Computed minimum direct gaps for crystals of three elements

Using HSE06@PBE in GPAW 26.7.0, minimum direct gaps were calculated for 10 crystals of three elements, and the table gives the results. The crystal structures were relaxed beforehand with another method, PBEsol. The column of mean atomic mass follows from the formula alone.

| crystal | mean atomic mass (u) | minimum direct gap (eV) |
|---|---|---|
| HfSi2N4 (Cc) | 42 | 3.35 |
| BaIF (half-Heusler) | 94 | 6.61 |
| Cs2HgSe2 (Pbam) | 125 | 2.84 |
| Li2HfF6 (P-31m) | 34 | 10.35 |
| AlBN2 (R3m) | 16 | 5.37 |
| SrZrO3 (Amm2) | 45 | 5.71 |
| La2TeO2 (I4/mmm) | 87 | 3.30 |
| Lu2Sn2O7 (C2/m) | 64 | 4.49 |
| MgCd2Te3 (Imm2) | 105 | 2.02 |
| Bi3Se4Br (C2/m) | 128 | 1.53 |

With 10.35 eV, Li2HfF6 has the largest minimum direct gap in the table, while Bi3Se4Br has the smallest, 1.53 eV. A tendency is clear: where the mean atomic mass is higher, the minimum direct gap is mostly smaller. Against the trend, the minimum direct gap of BaIF (6.61 eV) is larger than that of HfSi2N4 (3.35 eV), even though the mean atomic mass of BaIF is higher, 94 u against 42 u.